Each of the 14 sheets that contain sulfur below was calculated with PBE+D3(BJ) in VASP 6.6.1, and the table gives the resulting mean nearest-neighbour distance and electron affinity.

| crystal | form | mean nearest-neighbour distance (Å) | electron affinity (eV) |
|---|---|---|---|
| Bi4Te4SeS | single layer | 3.0278 | 4.4 |
| Bi2Se2S | single layer | 2.8752 | 5.0 |
| In6Te2Se3S | single layer | 2.6661 | 4.3 |
| ZrSeS | turned 180°, Se over Zr | 2.6015 | 5.2 |
| ZrSnS4 | 2 layers | 2.5566 | 6.3 |
| TiSn4S10 | single layer | 2.5341 | 5.8 |
| HfPtS4 | 2 layers | 2.4259 | 5.1 |
| Ta2S5 | single layer | 2.4041 | 5.6 |
| Al2SeS | 2 layers | 2.3830 | 4.1 |
| Au2WS4 | single layer | 2.3325 | 3.9 |
| ZnGa2S4 | single layer | 2.2830 | 4.0 |
| TiS3 | 2 layers | 2.2473 | 5.1 |
| Pd3P2S8 | single layer | 2.1095 | 4.6 |
| AgSO3F | 2 layers | 1.6138 | 4.6 |

Of the crystals in the table, ZrSnS4 has the largest electron affinity, 6.3 eV, and Au2WS4 the smallest, 3.9 eV. The electron affinities do not follow the mean nearest-neighbour distances in any clear way in these data. Compare ZrSeS and ZrSnS4. Their mean nearest-neighbour distances nearly match (2.6015 Å against 2.5566 Å), while their electron affinities are clearly apart (5.2 eV against 6.3 eV).